We calculated the change in volume per atom and distance to the site's neighbours for 12 point defects in crystals that contain oxygen, using MACE-MPA-0+D3(BJ) in MACE, and collected the results in the table that follows.

```json
[
  {"crystal": "ZnGeO3", "crystal structure": "R-3", "defect": "Au-doped, cell of 40 atoms", "change in volume (%)": 2.15, "mean distance to neighbours (Å)": 2.14},
  {"crystal": "Ca3P2O8", "crystal structure": "R-3m", "defect": "25% Si", "change in volume (%)": 1.78, "mean distance to neighbours (Å)": 1.64},
  {"crystal": "BaZrO3", "crystal structure": "cubic perovskite", "defect": "Bi-doped, cell of 40 atoms", "change in volume (%)": 1.28, "mean distance to neighbours (Å)": 2.22},
  {"crystal": "Ba2ZrSnO6", "crystal structure": "P4/mmm", "defect": "In-doped, cell of 40 atoms", "change in volume (%)": 1.01, "mean distance to neighbours (Å)": 2.17},
  {"crystal": "AlCuO2", "crystal structure": "R-3m", "defect": "Ge-doped, +0.8% biaxial strain in the (0001) plane, cell of 28 atoms", "change in volume (%)": 0.96, "mean distance to neighbours (Å)": 1.93},
  {"crystal": "Ba2ZrHfO6", "crystal structure": "Fm-3m", "defect": "Cs-doped, cell of 40 atoms", "change in volume (%)": 0.51, "mean distance to neighbours (Å)": 3.07},
  {"crystal": "Ta2O5", "crystal structure": "Cmmm", "defect": "N-doped, cell of 28 atoms", "change in volume (%)": 0.40, "mean distance to neighbours (Å)": 1.94},
  {"crystal": "AlGaO3", "crystal structure": "R3", "defect": "Si-doped, cell of 40 atoms", "change in volume (%)": -0.09, "mean distance to neighbours (Å)": 1.83},
  {"crystal": "CuH2SO5", "crystal structure": "P-1", "defect": "10% N", "change in volume (%)": -0.32, "mean distance to neighbours (Å)": 1.51},
  {"crystal": "Te6Br2O11", "crystal structure": "Cmcm", "defect": "S-doped, cell of 38 atoms", "change in volume (%)": -0.88, "mean distance to neighbours (Å)": 3.50},
  {"crystal": "GeBi2O5", "crystal structure": "Cmc2_1", "defect": "Si-doped, cell of 32 atoms", "change in volume (%)": -0.92, "mean distance to neighbours (Å)": 1.66},
  {"crystal": "ZnPb3O4", "crystal structure": "P4mm", "defect": "8.33% In", "change in volume (%)": -0.95, "mean distance to neighbours (Å)": 2.12}
]
```

If you try to line up the changes in volume per atom against the distances to the site's neighbours, no clear pattern comes out for these crystals. Au-doped ZnGeO3 comes out with the largest change in volume per atom in the table, 2.15 %, while ZnPb3O4 with 8.33% In has the smallest, −0.95 %.